Please find below the formation energy and lattice parameter a of 12 crystals of space group Cmcm that contain selenium, which I calculated with PBE+U in VASP. Calculations of this kind do not show whether all of these crystals can actually be made, and some of them exist only on paper.

```
crystal,formation energy (eV/atom),a (Å)
KGd2CuSe4,-1.74,4.16
RbGd2CuSe4,-1.73,4.18
BaGdCuSe3,-1.82,4.21
CsGdZnSe3,-1.65,4.23
CsGdMnSe3,-1.58,4.25
BaGdAuSe3,-1.75,4.28
RbGdHgSe3,-1.44,4.32
RbGdCdSe3,-1.58,4.32
CsGdHgSe3,-1.47,4.35
CsGdCdSe3,-1.60,4.35
CsGd2Ag3Se5,-1.34,4.36
FeSeO4,-1.34,5.59
```

The formation energy and the lattice parameter a tend to rise together: crystals with a higher formation energy mostly show a larger lattice parameter a. For KGd2CuSe4 and BaGdCuSe3 the tendency is reversed. The formation energy is -1.74 eV/atom for KGd2CuSe4 and -1.82 eV/atom for BaGdCuSe3, while the lattice parameter a is 4.16 Å and 4.21 Å, so that the lattice parameter a of KGd2CuSe4 is smaller despite its higher formation energy.